# Crystals with the bcc structure: lattice parameter a and density

Calculations with RPBE+D4 in VASP gave the lattice parameter a and density of the 13 crystals with the bcc structure listed here.

| crystal | a (Å) | density (g/cm³) |
|---|---|---|
| Pt | 3.122 | 21.3 |
| Hf | 3.549 | 13.3 |
| Fe | 2.810 | 8.4 |
| Pd | 3.108 | 11.8 |
| Li | 3.441 | 0.6 |
| Ag | 3.244 | 10.5 |
| Bi | 3.911 | 11.6 |
| Sn | 3.734 | 7.6 |
| Pb | 3.927 | 11.4 |
| Au | 3.257 | 18.9 |
| V | 2.983 | 6.4 |
| Zn | 3.083 | 7.4 |
| Ti | 3.251 | 4.6 |

Of all entries, the lattice parameter a of Pb was largest (3.927 Å), and that of Fe was smallest (2.810 Å). In these results, density and lattice parameter a did not appear to be related in any clear way. Although Pd and Bi were nearly matched in density (11.8 g/cm³ against 11.6 g/cm³), the lattice parameter a came out at 3.108 Å for Pd and 3.911 Å for Bi.